Each of the 8 films with (0001) faces in the table was calculated with PBE using VASP, and the columns give their mean nearest-neighbour distance, surface energy and density of states near the Fermi level.

```
crystal       crystal structure    film  mean nearest-neighbour distance (Å)  surface energy (J/m²)  DOS within 0.2 eV of the Fermi level (states/eV per atom)
NbCo3(0001)            P6_3/mmc   6.2 Å                                 2.49                  2.633                                                        1.9
Zr(0001)                 P6/mmm  11.5 Å                                 2.99                  2.012                                                        1.2
NbSi2(0001)              P6_222   6.6 Å                                 2.59                  2.256                                                        0.9
In3Ni2(0001)              P-3m1  10.7 Å                                 2.66                  0.975                                                        0.5
Mg3Au(0001)            P6_3/mmc   8.6 Å                                 2.78                  0.841                                                        0.4
Au(0001)                    hcp  12.2 Å                                 2.92                  0.655                                                        0.3
Ag(0001)                    hcp  12.1 Å                                 2.92                  0.752                                                        0.3
Al3Ni2(0001)              P-3m1   9.8 Å                                 2.43                  1.677                                                        0.3
```

The density of states near the Fermi level and the surface energy go roughly hand in hand: a higher density of states near the Fermi level usually comes with a higher surface energy. An exception is found in Mg3Au(0001) and Al3Ni2(0001), where the crystal with the higher density of states near the Fermi level, Mg3Au(0001) (0.4 states/eV per atom against 0.3 states/eV per atom), has the lower surface energy, 0.841 J/m² against 1.677 J/m².